## Calculated mean nearest-neighbour distance, bulk modulus, minimum optical phonon frequency and shear modulus of crystals of space group Immm

This table contains 14 crystals of space group Immm and their mean nearest-neighbour distance, bulk modulus, minimum optical phonon frequency and shear modulus, each calculated with SevenNet-l3i5 in SevenNet.

```json
[
  {"crystal": "Na2CrO2", "mean nearest-neighbour distance (Å)": 2.16, "bulk modulus (GPa)": 54.30, "min. optical phonon at Γ (cm⁻¹)": 149.9, "shear modulus (GPa)": 27.45},
  {"crystal": "ZrTi4N5", "mean nearest-neighbour distance (Å)": 2.13, "bulk modulus (GPa)": 280.77, "min. optical phonon at Γ (cm⁻¹)": 145.7, "shear modulus (GPa)": 140.94},
  {"crystal": "Al6NiRh2Ru3", "mean nearest-neighbour distance (Å)": 2.57, "bulk modulus (GPa)": 205.86, "min. optical phonon at Γ (cm⁻¹)": 95.3, "shear modulus (GPa)": 65.14},
  {"crystal": "NiRu2Si6", "mean nearest-neighbour distance (Å)": 2.34, "bulk modulus (GPa)": 171.13, "min. optical phonon at Γ (cm⁻¹)": 95.2, "shear modulus (GPa)": 37.40},
  {"crystal": "ZrCo2Si6", "mean nearest-neighbour distance (Å)": 2.39, "bulk modulus (GPa)": 150.13, "min. optical phonon at Γ (cm⁻¹)": 92.4, "shear modulus (GPa)": 49.56},
  {"crystal": "Zr3HfO8", "mean nearest-neighbour distance (Å)": 2.11, "bulk modulus (GPa)": 199.13, "min. optical phonon at Γ (cm⁻¹)": 84.5, "shear modulus (GPa)": 87.27},
  {"crystal": "Nb3CrO8", "mean nearest-neighbour distance (Å)": 2.02, "bulk modulus (GPa)": 180.48, "min. optical phonon at Γ (cm⁻¹)": 82.6, "shear modulus (GPa)": 63.03},
  {"crystal": "HfV3O8", "mean nearest-neighbour distance (Å)": 1.93, "bulk modulus (GPa)": 219.34, "min. optical phonon at Γ (cm⁻¹)": 81.9, "shear modulus (GPa)": 87.00},
  {"crystal": "NiPt2Si6", "mean nearest-neighbour distance (Å)": 2.39, "bulk modulus (GPa)": 156.29, "min. optical phonon at Γ (cm⁻¹)": 73.5, "shear modulus (GPa)": 18.76},
  {"crystal": "Ti3NbO8", "mean nearest-neighbour distance (Å)": 1.99, "bulk modulus (GPa)": 207.36, "min. optical phonon at Γ (cm⁻¹)": 56.3, "shear modulus (GPa)": 89.79},
  {"crystal": "Zr2NbO6", "mean nearest-neighbour distance (Å)": 2.20, "bulk modulus (GPa)": 265.26, "min. optical phonon at Γ (cm⁻¹)": 55.7, "shear modulus (GPa)": 78.42},
  {"crystal": "Mg2SnS3", "mean nearest-neighbour distance (Å)": 2.62, "bulk modulus (GPa)": 59.26, "min. optical phonon at Γ (cm⁻¹)": 43.2, "shear modulus (GPa)": 27.51},
  {"crystal": "NaLi2F3", "mean nearest-neighbour distance (Å)": 2.06, "bulk modulus (GPa)": 54.28, "min. optical phonon at Γ (cm⁻¹)": -39.3, "shear modulus (GPa)": 32.47},
  {"crystal": "Zr2MoN3", "mean nearest-neighbour distance (Å)": 2.23, "bulk modulus (GPa)": 256.87, "min. optical phonon at Γ (cm⁻¹)": -126.7, "shear modulus (GPa)": 91.69}
]
```

The shear modulus and the bulk modulus generally rise together across the table. The tendency does not hold for Ti3NbO8 and Zr2NbO6. The shear modulus of Ti3NbO8 is higher, 89.79 GPa against 78.42 GPa, but its bulk modulus, 207.36 GPa, is lower than that of Zr2NbO6, 265.26 GPa. ZrTi4N5 shows the highest bulk modulus, 280.77 GPa, while NaLi2F3 shows the lowest bulk modulus, 54.28 GPa.

Negative entries in the phonon frequency table denote imaginary frequencies. Where they occur, the structure is not stable in the given form.